Calculated volumes per atom for crystals of two elements

Using VASP with PBE, we computed the volumes per atom of 9 crystals of two elements. The table summarizes the results. Unlike the other columns, the mean atomic mass follows directly from the formula.

```
crystal             volume per atom (Å³)  mean atomic mass (u)
CuH4 (Cmmm)                         11.8                  13.5
Si2C3 (Pm-3m)                       10.6                  18.4
PdB4 (I-43m)                        10.6                  29.9
Si2Ge3 (I-4)                        22.3                  54.8
AgCl (Cmcm)                         21.4                  71.7
Ir2C3 (R-3c)                        11.2                  84.1
BeTe3 (Cu3Au type)                  25.2                  98.0
PbO (Pca2_1)                        23.5                 111.6
InTe4 (R-3m)                        31.9                 125.0
```

On the whole, entries whose mean atomic mass is higher also show a larger volume per atom. Compare PdB4 and CuH4: PdB4 has the higher mean atomic mass, 29.9 u against 13.5 u, yet its volume per atom of 10.6 Å³ is smaller than the 11.8 Å³ found for CuH4.